### Density, lattice parameter b and lattice parameter a calculated for crystals of space group P2/m that contain ruthenium

For 8 crystals of space group P2/m that contain ruthenium we have calculated the density, lattice parameter b and lattice parameter a with r2SCAN, using GPAW, and the results are collected in the following table.

```
crystal	density (g/cm³)	b (Å)	a (Å)
Ti3Ta2Ru5	11.19	3.109	6.9448
Ti3Nb2Ru5	9.25	3.097	6.9348
NiPdIrRuSi8	6.38	3.917	6.9204
NiIrRu2Si8	6.44	3.912	6.8322
CoNiRu2Si8	5.44	3.807	6.5468
TiTa5Ru6	13.85	4.366	5.4111
Al2RhRu	8.04	4.226	5.1710
Ru3WO8	7.98	3.044	4.5707
```

If one sorts the table by lattice parameter a, the lattice parameter b shows no clear pattern along the list. The lattice parameter b spans a range from 3.044 Å for Ru3WO8 up to 4.366 Å for TiTa5Ru6. Ti3Ta2Ru5 and NiPdIrRuSi8 have nearly the same lattice parameter a, 6.9448 Å and 6.9204 Å, but clearly different lattice parameter b: 3.109 Å for Ti3Ta2Ru5 and 3.917 Å for NiPdIrRuSi8.